All the values in the table below come from calculations, not measurements: SevenNet-0 in SevenNet was used to work out the elastic constant C11, elastic constant C44 and minimum optical phonon frequency of 12 crystals of space group I-4m2.

| crystal | C11 (GPa) | C44 (GPa) | min. optical phonon at Γ (cm⁻¹) |
|---|---|---|---|
| Zn3Te2Se | 72.28 | 22.7 | 50.0 |
| GaIn4Bi3As2 | 44.18 | 16.0 | 27.3 |
| NbAl2Ru | 162.94 | 28.9 | 86.1 |
| Ga5AsP4 | 109.53 | 33.6 | 59.8 |
| GaIn4As2P3 | 93.44 | 28.7 | 46.2 |
| Cd5S4O | 87.15 | 21.3 | 37.0 |
| La2Ti3PdO10 | 278.19 | 34.5 | 47.1 |
| Cd5TeSe2S2 | 63.03 | 16.9 | 29.5 |
| Zn4CdO5 | 182.02 | 48.0 | 62.2 |
| Al3SbAs2 | 97.34 | 30.5 | 76.5 |
| CsKBrNO8 | 33.92 | 3.9 | 25.4 |
| HfNiIrSi2 | 224.17 | 37.6 | 87.1 |

- In most cases, a crystal whose minimum optical phonon frequency is higher also has a higher elastic constant C44.
- Compared with La2Ti3PdO10, NbAl2Ru has the higher minimum optical phonon frequency (86.1 cm⁻¹ against 47.1 cm⁻¹), yet its elastic constant C44 of 28.9 GPa is lower than the 34.5 GPa of La2Ti3PdO10.
- The minimum optical phonon frequency ranges from 25.4 cm⁻¹ for CsKBrNO8 up to 87.1 cm⁻¹ for HfNiIrSi2.